Calculated change in volume per atom and distance to the site's neighbours of arsenic-doped crystals

The following table brings together 9 arsenic-doped crystals, with change in volume per atom and distance to the site's neighbours for each, as calculated with rev-vdW-DF2 in the program VASP 6.6.1.

```
crystal      crystal structure                                                              defect  change in volume (%)  mean distance to neighbours (Å)
GeBi2Te2Se2                R3m                                          As-doped, cell of 28 atoms                -1.300                           3.0264
Mo2Te3Se                 P-6m2                                          As-doped, cell of 36 atoms                -0.729                           2.5516
SnSb2Te4                  R-3m                                          As-doped, cell of 28 atoms                -2.517                           2.9892
GeBi2Sb2Te7              P-3m1                                          As-doped, cell of 36 atoms                -1.507                           2.7899
MoTeS                    P-6m2                                          As-doped, cell of 24 atoms                -0.358                           2.5767
NbWTeSe3                  P3m1  As-doped, −1% biaxial strain in the (0001) plane, cell of 24 atoms                -0.950                           2.5368
SbI3                       R-3                                          As-doped, cell of 32 atoms                -1.260                           2.8996
NbMoTeSe3                 P3m1                                          As-doped, cell of 24 atoms                -1.128                           2.5612
InSe                       R3m                                          As-doped, cell of 28 atoms                -0.451                           2.6294
```

Of all the crystals listed, As-doped MoTeS has the largest change in volume per atom, namely -0.358 %, and As-doped SnSb2Te4 the smallest, namely -2.517 %. Broadly speaking, a larger change in volume per atom goes hand in hand with a smaller distance to the site's neighbours in this table. The comparison between As-doped MoTeS and As-doped NbWTeSe3 breaks the pattern. The change in volume per atom is -0.358 % for As-doped MoTeS and -0.950 % for As-doped NbWTeSe3, but the distance to the site's neighbours of As-doped MoTeS, 2.5767 Å, is larger than the 2.5368 Å found for As-doped NbWTeSe3.